## Crystals of four elements: calculated band gaps

The table below lists the band gaps of 9 crystals of four elements, as calculated with PBE in Quantum ESPRESSO 7.5. It should be kept in mind that the mean atomic mass follows from the composition and was not calculated. Band gaps calculated with PBE are usually smaller than measured ones.

| crystal | band gap (eV) | mean atomic mass (u) |
|---|---|---|
| GaInAg2S4 (Ama2) | 0.000 | 66.1 |
| In8Sb3As2P3 (P3m1) | 0.000 | 95.4 |
| Ti2W2C3N (Fmm2) | 0.000 | 64.2 |
| GaIn4As3N2 (R3m) | 0.000 | 78.2 |
| Cs3Rb3Br2O2 (Fmmm) | 0.302 | 84.7 |
| NaLaSn2O6 (Fm-3m) | 1.312 | 49.5 |
| Sr2HfTiO6 (I4/m) | 2.721 | 49.8 |
| Ba2ZrHfO6 (Fm-3m) | 3.390 | 64.0 |
| YMg2PO6 (Cc) | 3.711 | 26.4 |

As a rule, though not without exceptions, the crystals with the higher mean atomic mass are those with the smaller band gap. The tendency is not followed by Cs3Rb3Br2O2 and Ti2W2C3N. Here Cs3Rb3Br2O2 has the higher mean atomic mass, 84.7 u compared with 64.2 u, while its band gap of 0.302 eV is larger than the value of 0.000 eV for Ti2W2C3N.

A close match in mean atomic mass does not imply a close match in band gap. The mean atomic mass of Ti2W2C3N is 64.2 u and that of Ba2ZrHfO6 is 64.0 u, while the corresponding band gaps are 0.000 eV and 3.390 eV. For the 5 crystals in the table that contain oxygen, the mean band gap amounts to 2.287 eV. The remaining crystals average 0.000 eV.